# Table of Fermi velocity and density of states near the Fermi level: crystals of two elements

Using VASP 6.6.1, the Fermi velocity and density of states near the Fermi level of 18 crystals of two elements were calculated with AM05. The results are set out in the table below.

| crystal | structure | mean Fermi velocity (×10⁵ m/s) | DOS within 0.2 eV of the Fermi level (states/eV per atom) |
|---|---|---|---|
| FeTe | rock salt | 2.213 | 2.156 |
| AlFe3 | Fm-3m | 2.512 | 0.850 |
| V2Ga | I4/mmm | 2.674 | 0.907 |
| YZn | CsCl type | 2.895 | 1.156 |
| AuPt3 | I4/mmm | 3.208 | 1.398 |
| NiPt | R-3m | 3.283 | 1.524 |
| CoMo2 | fluorite | 3.373 | 1.292 |
| NiRu | P4/mmm | 3.703 | 1.348 |
| BeNi | CsCl type | 4.353 | 0.481 |
| TiFe | CsCl type | 4.554 | 0.310 |
| AgPt | Pmmn | 6.991 | 0.440 |
| NbMo3 | Cmmm | 7.181 | 0.497 |
| YS | rock salt | 8.923 | 0.443 |
| Au2Pd | I4/mmm | 9.197 | 0.297 |
| CuAg | Pmmn | 9.763 | 0.295 |
| AgAu | Pmmn | 11.353 | 0.254 |
| CuAu2 | P-3m1 | 11.433 | 0.284 |
| GaSb | rock salt | 11.759 | 0.548 |

- The density of states near the Fermi level ranges from 0.254 states/eV per atom for AgAu to 2.156 states/eV per atom for FeTe.
- Crystals with a higher Fermi velocity mostly have a lower density of states near the Fermi level.
- Compare GaSb with TiFe. The Fermi velocity of GaSb is 11.759 ×10⁵ m/s, that of TiFe 4.554 ×10⁵ m/s, and yet the density of states near the Fermi level of GaSb (0.548 states/eV per atom) is higher than that of TiFe (0.310 states/eV per atom).
- NiPt and AlFe3 also run against the tendency. Although the Fermi velocity of NiPt is higher (3.283 ×10⁵ m/s, compared with 2.512 ×10⁵ m/s for AlFe3), its density of states near the Fermi level is higher, at 1.524 states/eV per atom as opposed to 0.850 states/eV per atom.
- If we separate the 3 crystals that contain silver from the rest, we find a mean density of states near the Fermi level of 0.330 states/eV per atom for them and of 0.899 states/eV per atom for the others.